### Results for crystals that contain nitrogen: maximum zone-centre phonon frequency without LO shift, density and mean nearest-neighbour distance

This memo covers 6 crystals that contain nitrogen. For each one the table gives maximum zone-centre phonon frequency without LO shift, density and mean nearest-neighbour distance, as calculated with SOGGA in VASP.

```
crystal,structure,"max. phonon at Γ, no LO shift (cm⁻¹)",density (g/cm³),mean nearest-neighbour distance (Å)
YN,rock salt,194.88,6.01,2.4225
YSc2InN4,P4/mmm,520.85,5.88,2.3093
NbN,WC type,557.29,8.40,2.2099
Ga2SbAsN2,P3m1,571.70,5.97,2.1330
Ga2InAsN2,P3m1,603.30,6.15,2.0889
AlGa2AsN2,P3m1,639.93,5.34,2.0075
```

There are no exceptions here: the order by mean nearest-neighbour distance is exactly the reverse of the order by maximum zone-centre phonon frequency without LO shift. The highest maximum zone-centre phonon frequency without LO shift in the table belongs to AlGa2AsN2, at 639.93 cm⁻¹, and the lowest to YN, at 194.88 cm⁻¹.

Calculations like these do not tell us whether every one of these crystals can actually be made, and some exist only on paper.